For 12 crystals of two elements, the minimum direct gaps were computed with HSEsol in VASP, and the results appear in the table. The calculations started from structures that had already been relaxed with PBEsol. The column of mean atomic masses derived from the formulas, not from the calculations.

\begin{tabular}{lrrr}
\hline
crystal & structure & minimum direct gap (eV) & mean atomic mass (u) \\
\hline
SiO2 & P4\_32\_12 & 7.3 & 20 \\
SiO2 & Pa-3 & 6.3 & 20 \\
SiO2 & Ima2 & 7.7 & 20 \\
SiO2 & fluorite & 3.5 & 20 \\
TiO2 & P3\_221 & 5.1 & 27 \\
MoSi2 & P6\_222 & 1.1 & 51 \\
SrCl2 & Pnnm & 6.6 & 53 \\
SnS2 & I-42d & 2.8 & 61 \\
In2S3 & R-3c & 1.7 & 65 \\
ZnSe & wurtzite & 2.4 & 72 \\
HgF2 & fluorite & 2.7 & 80 \\
RuTe2 & Pnnm & 1.7 & 119 \\
\hline
\end{tabular}

No crystal in the table exceeded the minimum direct gap of SiO2 (Ima2), which came to 7.7 eV, and none fell below the 1.1 eV of MoSi2. Crystals with a higher mean atomic mass mostly had a smaller minimum direct gap.

The tendency did not hold for HgF2 and MoSi2. Although HgF2 had the higher mean atomic mass, 80 u against 51 u, its minimum direct gap was larger (2.7 eV against 1.1 eV). Averaged over the 5 crystals that contain oxygen, the minimum direct gap came to 6.0 eV. For the others it was 2.7 eV.